UPET 0.3.1 calculations with PET-OMat-S gave the maximum zone-centre phonon frequency without LO shift, elastic constant C44 and mean nearest-neighbour distance of the 8 crystals of space group I4mm set out in the table. Unlike the other columns, the mean atomic mass is not a computed quantity but follows from the formula.

```
crystal    max. phonon at Γ, no LO shift (cm⁻¹)  C44 (GPa)  mean atomic mass (u)  mean nearest-neighbour distance (Å)
BaZn3Ga                                   158.0       21.2                    81                                2.803
CaZn3Ga                                   201.2       22.2                    61                                2.678
SrZn3Ga                                   170.1       26.1                    71                                2.750
Al6CuRuMo                                 335.6       42.0                    47                                2.532
Ti2Ta2VN5                                 655.3       81.9                    58                                2.109
Fe2CoNi2                                  244.7       97.7                    58                                2.467
Al3IrW                                    374.4      109.8                    91                                2.640
Al3RuW                                    399.0      117.1                    73                                2.618
```

The elastic constant C44 is highest for Al3RuW (117.1 GPa) and lowest for BaZn3Ga (21.2 GPa). Maximum zone-centre phonon frequency without LO shift and elastic constant C44 broadly go together here: a higher maximum zone-centre phonon frequency without LO shift usually comes with a higher elastic constant C44.

Compare Ti2Ta2VN5 and Al3IrW. Although Ti2Ta2VN5 has the higher maximum zone-centre phonon frequency without LO shift (655.3 cm⁻¹, with 374.4 cm⁻¹ for Al3IrW), its elastic constant C44 is lower, at 81.9 GPa against 109.8 GPa. In the series CaZn3Ga 22.2 GPa, SrZn3Ga 26.1 GPa, BaZn3Ga 21.2 GPa, only one element is swapped for the next one down its group, and the elastic constant C44 does not move in one direction all the way.